The entries of the following table give the maximum atomic spin moment and band gap on the k-point mesh of 12 crystals of space group Cmcm, as computed with PBE+U in VASP 6.6.1. Zero stands for any gap under 0.1 eV. The column for the mean atomic mass requires no calculation, as its values are determined by the chemical formula alone.

| crystal | max. spin moment of an atom (μB) | mean atomic mass (u) | gap on the k-point mesh (eV) |
|---|---|---|---|
| Cr2PtO5 | 2.91 | 47.38 | 0.28 |
| Sr3CoMo2O9 | 2.70 | 43.85 | 1.46 |
| EuGaSn | 6.75 | 113.46 | 0.00 |
| GdGaNi2Si2 | 6.97 | 66.75 | 0.00 |
| EuNi5P3 | 6.68 | 59.82 | 0.00 |
| Gd2In9Ni3 | 6.99 | 108.85 | 0.00 |
| Gd2Al5Ga | 6.95 | 64.89 | 0.00 |
| MnGa4O7 | 4.64 | 37.15 | 1.21 |
| Gd2CO5 | 6.84 | 50.81 | 4.27 |
| VCrO3F | 2.94 | 28.32 | 0.79 |
| Ga2InFe3O9 | 4.24 | 37.72 | 1.66 |
| CaCrSi2O7 | 2.13 | 23.66 | 0.77 |

For the 7 crystals that contain oxygen, the band gap on the k-point mesh averages 1.49 eV. The remaining entries average 0.00 eV. In these crystals, a larger band gap on the k-point mesh generally goes along with a lower mean atomic mass. The trend does not hold for every pair. For Gd2CO5 the band gap on the k-point mesh is 4.27 eV, larger than the 0.77 eV of CaCrSi2O7, but the mean atomic mass of Gd2CO5 is 50.81 u, which is higher than the 23.66 u found for CaCrSi2O7.